**Effective electron mass, effective hole mass and mean nearest-neighbour distance for crystals that contain gallium: calculated values**

Here we have 18 crystals that contain gallium. Their effective electron mass, effective hole mass and mean nearest-neighbour distance were computed with revTPSS, using VASP.

```
crystal         structure  electron mass (mₑ)  hole mass (mₑ)  mean nearest-neighbour distance (Å)
Ga4InAs5              I-4                0.03           0.067                                 2.48
GaAlSb2               R3m                0.05           0.101                                 2.66
GaAlAs2               R3m                0.07           0.171                                 2.46
Ga3InSbP3              Cm                0.08           0.137                                 2.41
Ga6In2SbAsP6           P1                0.08           0.147                                 2.40
Ga3InAsP3              Cm                0.08           0.171                                 2.39
AlGaInP3             P3m1                0.13           0.251                                 2.39
AlGaIn2P4             I-4                0.13           0.231                                 2.42
Ga2CuPS2            I-4m2                0.14           0.328                                 2.32
YAlGaN3              Imm2                0.18           0.407                                 2.09
GaAlN2               P3m1                0.22           0.589                                 1.92
Sc4AlGaN6            Cmmm                0.23           0.341                                 2.14
LuAlGa2O6              R3                0.29           1.903                                 1.94
GaP           zinc blende                0.30           0.215                                 2.36
GaAlP2                R3m                0.34           0.279                                 2.37
ScAlGa2O6              R3                0.35           2.051                                 1.93
Ga2CS                P3m1                0.39           0.322                                 2.07
Al2GaN3            I4/mmm                0.46           0.726                                 2.03
```

- On the whole, a crystal with a larger effective hole mass usually has a smaller mean nearest-neighbour distance.
- The tendency does not hold for AlGaIn2P4 and Ga3InAsP3. The effective hole mass is 0.231 mₑ for AlGaIn2P4 and 0.171 mₑ for Ga3InAsP3, while the mean nearest-neighbour distance is 2.42 Å and 2.39 Å respectively, so the mean nearest-neighbour distance of AlGaIn2P4 is larger.
- A further counterexample: GaAlAs2 has a larger effective hole mass than Ga3InSbP3, 0.171 mₑ compared with 0.137 mₑ, and still its mean nearest-neighbour distance (2.46 Å) is larger than that of Ga3InSbP3 (2.41 Å).
- Here the effective hole mass decreases step by step as one element moves down its group: GaAlP2 0.279 mₑ, GaAlAs2 0.171 mₑ, GaAlSb2 0.101 mₑ.
- For the effective hole mass, the extremes are ScAlGa2O6 (2.051 mₑ) and Ga4InAs5 (0.067 mₑ).